The table lists the density, mean nearest-neighbour distance and density of states near the Fermi level of 14 crystals that contain tungsten, calculated with rVV10 in the unnamed plane-wave code.

```
crystal    structure  density (g/cm³)  mean nearest-neighbour distance (Å)  DOS within 0.2 eV of the Fermi level (states/eV per atom)
WMoBi2Cl2      P-6m2             9.16                               2.7705                                                      0.942
WMoP2Cl2       P-6m2             6.17                               2.5335                                                      0.815
ReWS4          P-6m2             7.43                               2.4326                                                      0.651
ZrWS4           P2/m             5.48                               2.4872                                                      0.586
ReWTe2Se2       P3m1             9.02                               2.6337                                                      0.551
WMoSe6          Amm2             6.11                               2.4202                                                      0.512
PtWSe2S2        C2/m             7.80                               2.4785                                                      0.483
TiWTe2S2        P3m1             6.63                               2.5660                                                      0.431
WTe2       CdI2 type             9.07                               2.7801                                                      0.376
WSnSe2S2       P-3m1             6.44                               2.6011                                                      0.308
WSnS4           P3m1             5.61                               2.5271                                                      0.262
HfWS4          P-6m2             6.64                               2.5100                                                      0.231
PtWSe4          P3m1             8.53                               2.5744                                                      0.217
TaWCN           Pmm2            14.74                               2.2240                                                      0.122
```

Sorting by the density of states near the Fermi level gives no recognizable order in the density. Averaged over the 3 crystals that contain molybdenum, the density of states near the Fermi level is 0.756 states/eV per atom. Averaged over the others, it is 0.383 states/eV per atom.

Calculations of this kind say nothing about synthesis. Some of the crystals listed exist only on paper.